Films that contain indium: calculated band gap and ionisation energy

For 9 films that contain indium we calculated the band gap and ionisation energy with PBEsol, using GPAW. The results are collected in the table below. Before these calculations, all structures had been relaxed with PBE.

| crystal | crystal structure | film | band gap (eV) | ionisation energy (eV) |
|---|---|---|---|---|
| AlGaInAs3(010) | Cm | 8.3 Å | 1.205 | 5.128 |
| In2SbP(110) | – | 8 Å, Sb at the surface | 0.597 | 4.324 |
| YScInN3(110) | I4mm | 9.5 Å | 0.706 | 3.804 |
| InSb(110) | – | 9 Å, Sb at the surface | 0.690 | 4.630 |
| GaInSbP(11-20) | R3m | 4.3 Å | 1.583 | 5.154 |
| AlGa2InP4(010) | Cm | 7.9 Å | 1.693 | 5.575 |
| Al5Ga3In2N10(11-20) | – | 8 Å, In at the surface | 1.254 | 5.268 |
| Ga2InN3(010) | Imm2 | 20.0 Å | 0.731 | 5.890 |
| In2SbAs(110) | – | 9 Å, As at the surface | 0.560 | 4.781 |

The table shows a positive tendency between ionisation energy and band gap. A higher ionisation energy mostly comes with a larger band gap. A counterexample: Ga2InN3(010) (ionisation energy 5.890 eV, band gap 0.731 eV) and GaInSbP(11-20) (ionisation energy 5.154 eV, band gap 1.583 eV). The ionisation energy of Ga2InN3(010) is higher, yet its band gap is smaller. The 5 crystals that contain gallium have a mean ionisation energy of 5.403 eV. The others average 4.385 eV.